# Minimum optical phonon frequency and density for a set of crystals that contain platinum

We report the minimum optical phonon frequency and density of 7 crystals that contain platinum, calculated at the PET-MAD-S 1.6 level with UPET. No calculation enters the mean atomic mass, which is fixed by the formula.

```
crystal,structure,mean atomic mass (u),min. optical phonon at Γ (cm⁻¹),density (g/cm³)
PtRh,P-3m1,149.00,43.5,16.821
LaGaPt2Ge,Pmm2,134.28,41.3,11.456
Hg3Pt2Sn,R3m,185.11,33.5,13.660
PdPt2Se3,Cmc2_1,122.25,30.1,10.285
YPt2PbP,P4/nmm,143.45,-51.1,11.639
HfTiPt2S8,C2/m,72.75,-76.8,5.840
Sr2PtGe3,P6/mmm,98.04,-90.1,4.769
```

Across the set, minimum optical phonon frequency spans -90.1 cm⁻¹ (Sr2PtGe3) to 43.5 cm⁻¹ (PtRh). Where the density is higher, the minimum optical phonon frequency is usually higher too.

Compared with LaGaPt2Ge, Hg3Pt2Sn has a higher density (13.660 g/cm³ versus 11.456 g/cm³) and yet a lower minimum optical phonon frequency (33.5 cm⁻¹ versus 41.3 cm⁻¹). For LaGaPt2Ge and YPt2PbP, the densities almost coincide at 11.456 g/cm³ and 11.639 g/cm³, while the minimum optical phonon frequencies are 41.3 cm⁻¹ and -51.1 cm⁻¹. Negative entries in the phonon frequency table denote imaginary frequencies, indicating that the structure is not stable in this form. Whether each of these crystals can be synthesised is not settled by such calculations. Some of them exist only on paper.